Below you'll find the surface energy, mean nearest-neighbour distance and electron affinity of 9 films that contain niobium. Everything was calculated in VASP at the r2SCAN level.

\begin{tabular}{lrrrrr}
\hline
crystal & crystal structure & film & surface energy (J/m²) & mean nearest-neighbour distance (Å) & electron affinity (eV) \\
\hline
Ba2YNbO6(110) & Fm-3m & 9.0 Å & 1.44 & 2.1531 & 2.8 \\
Nb2O5(010) & Pmmn & 19.5 Å & 0.79 & 1.8593 & 4.5 \\
NbInO4(001) & P2/c & 7.7 Å & 1.43 & 1.9297 & 3.8 \\
HfNbNO3(100) & P2\_1 & 14.9 Å & 1.49 & 1.9873 & 4.4 \\
NbVO4(100) & P-42\_1m & 7.0 Å & 1.28 & 1.8872 & 5.0 \\
NbVBi2O8(100) & I-4m2 & 11.1 Å & 0.38 & 1.8697 & 4.6 \\
NbN(110) & I4\_1md & 5.1 Å & 2.95 & 2.1149 & 2.7 \\
TaNbAsP(010) & Pc & 14.3 Å & 2.04 & 2.5206 & 4.1 \\
YNbO4(010) & Imm2 & 6.6 Å & 0.76 & 1.9310 & 2.3 \\
\hline
\end{tabular}

TaNbAsP(010) has the largest mean nearest-neighbour distance here, 2.5206 Å. At the other end is Nb2O5(010), with 1.8593 Å. In most cases, a crystal with a higher surface energy also has a larger mean nearest-neighbour distance. It doesn't hold for NbVO4(100) compared with YNbO4(010). Its surface energy is higher (1.28 J/m² against 0.76 J/m²), yet its mean nearest-neighbour distance, at 1.8872 Å, is smaller than that of YNbO4(010), at 1.9310 Å.